# Point defects in crystals that contain nitrogen: density of states near the Fermi level and distance to the site's neighbours

Here we have 10 point defects in crystals that contain nitrogen, and for each one the density of states near the Fermi level and distance to the site's neighbours were calculated with PBEsol, using VASP 6.6.1.

| crystal | crystal structure | defect | DOS within 0.4 eV of the Fermi level (states/eV per atom) | mean distance to neighbours (Å) |
|---|---|---|---|---|
| TaNbCN | P3m1 | 11.1% O | 0.47 | 2.27 |
| ZrTi4N5 | I4/m | C-doped, cell of 30 atoms | 0.41 | 2.13 |
| Ta4CN | P-3m1 | S-doped, cell of 24 atoms | 0.41 | 2.31 |
| Ti7C2N5 | C2/m | 20% P | 0.39 | 2.38 |
| ZrWN2 | P-6m2 | Ti-doped, cell of 32 atoms | 0.39 | 2.03 |
| TaW2N3 | P-6m2 | 16.7% O | 0.36 | 2.42 |
| Zr5CN4 | R-3m | 20% Hf | 0.29 | 2.27 |
| AlMo3C2N2 | P-3m1 | 12.5% O | 0.25 | 2.17 |
| HfTi3C3N | R3m | 8.33% Pb | 0.24 | 2.31 |
| AlGa2InAs2N2 | Pmm2 | 25% Hg | 0.20 | 2.30 |

In this table the distance to the site's neighbours and the density of states near the Fermi level don't show any clear relation to each other. Of the crystals here, 3 contain tantalum. Their mean density of states near the Fermi level is 0.41 states/eV per atom, against 0.31 states/eV per atom for the others. For S-doped Ta4CN and AlGa2InAs2N2 with 25% Hg the distance to the site's neighbours barely differs (2.31 Å, 2.30 Å), whereas the density of states near the Fermi level clearly does (0.41 states/eV per atom, 0.20 states/eV per atom).